## Computed values of minimum direct gap, ionisation energy and electron affinity for films with (110) faces

For each of 8 films with (110) faces, we calculated the minimum direct gap, ionisation energy and electron affinity with rev-vdW-DF2, using VASP, and the results are collected in the table below. The structures themselves come from an earlier relaxation with PBEsol, not from the method used for the properties.

\begin{tabular}{lrrrrr}
\hline
crystal & crystal structure & film & minimum direct gap (eV) & ionisation energy (eV) & electron affinity (eV) \\
\hline
KH(110) & rock salt & 7.9 Å & 2.645 & 3.6 & 1.383 \\
YAl2N3(110) & Cmc2\_1 & 10.0 Å & 1.810 & 4.0 & 2.199 \\
Si(110) & diamond & 5.8 Å, H-capped & 1.517 & 5.0 & 3.518 \\
Pb2TeS(110) & P4/mmm & 6.3 Å & 0.867 & 4.5 & 3.668 \\
GaAs(110) & zinc blende & 12.1 Å & 0.875 & 5.0 & 4.183 \\
ZnSe(110) & zinc blende & 17.9 Å & 1.532 & 5.8 & 4.259 \\
GaP(110) & – & 10 Å, P at the surface & 1.651 & 5.5 & 4.553 \\
ZnSnP2(110) & I-42d & 8.0 Å & 1.074 & 5.3 & 4.674 \\
\hline
\end{tabular}

Of all the crystals in the table, ZnSnP2(110) has the largest electron affinity, at 4.674 eV, and KH(110) the smallest electron affinity, at 1.383 eV. The electron affinity follows the ionisation energy fairly well here. In most pairs of crystals, the one with the higher ionisation energy also has the larger electron affinity. One exception is worth pointing out: ZnSe(110) has a higher ionisation energy than ZnSnP2(110) (5.8 eV against 5.3 eV), but its electron affinity is smaller, 4.259 eV compared with 4.674 eV.